Change in volume per atom and distance to the site's neighbours of indium-doped crystals that contain silver

Using the unnamed code with PBEsol, we computed the change in volume per atom and distance to the site's neighbours of 19 indium-doped crystals that contain silver. The results are listed in the table.

| crystal | crystal structure | defect | change in volume (%) | mean distance to neighbours (Å) |
|---|---|---|---|---|
| ZnAg2SiS4 | Pc | In-doped, cell of 32 atoms | 2.085 | 2.6246 |
| GaAgTe2 | I-42d | In-doped, cell of 32 atoms | 1.282 | 2.7905 |
| NaAg2 | P6/mmm | In-doped, cell of 27 atoms | 1.049 | 3.0318 |
| CuAgHgGeTe4 | I-4 | In-doped, cell of 32 atoms | 0.958 | 2.7832 |
| AlAgHg2S4 | I-42m | In-doped, cell of 32 atoms | 0.916 | 2.5168 |
| Ag2HgSiS4 | I-42m | In-doped, cell of 32 atoms | 0.900 | 2.6118 |
| ZrAg | P4/nmm | In-doped, cell of 32 atoms | 0.850 | 3.1285 |
| TiAg | P4/nmm | In-doped, cell of 32 atoms | 0.790 | 2.9187 |
| MgAg2SnTe4 | I-42m | In-doped, cell of 40 atoms | 0.755 | 2.8384 |
| CuAgHgSiSe4 | I-4 | In-doped, cell of 32 atoms | 0.641 | 2.7333 |
| AgAu3 | I4/mmm | In-doped, cell of 32 atoms | 0.618 | 2.9017 |
| ScAgSn | P-62m | In-doped, cell of 27 atoms | -0.084 | 2.8516 |
| CuAgHgSnS4 | I-4 | In-doped, cell of 32 atoms | -0.169 | 2.4729 |
| CuAg5Sn2 | Pm | In-doped, cell of 32 atoms | -0.315 | 2.9061 |
| LiAg2Sn | Heusler | In-doped, cell of 32 atoms | -0.333 | 2.8206 |
| ZnCuAgSnTe4 | I-4 | In-doped, cell of 32 atoms | -0.334 | 2.8050 |
| AgSn2 | fluorite | In-doped, cell of 24 atoms | -0.341 | 2.8875 |
| Ag5HgSn2 | Pm | In-doped, cell of 32 atoms | -0.377 | 2.9800 |
| Ag2HgSnTe2Se2 | Fmm2 | In-doped, cell of 32 atoms | -0.416 | 2.6997 |

In-doped ZrAg had the largest distance to the site's neighbours of all the crystals, 3.1285 Å, whereas the distance to the site's neighbours of In-doped CuAgHgSnS4 was the smallest, 2.4729 Å. No clear relation between distance to the site's neighbours and change in volume per atom could be seen in this table. In-doped MgAg2SnTe4 (2.8384 Å) and In-doped LiAg2Sn (2.8206 Å) were nearly matched in distance to the site's neighbours, but not in change in volume per atom, where In-doped MgAg2SnTe4 had 0.755 % and In-doped LiAg2Sn had -0.333 %.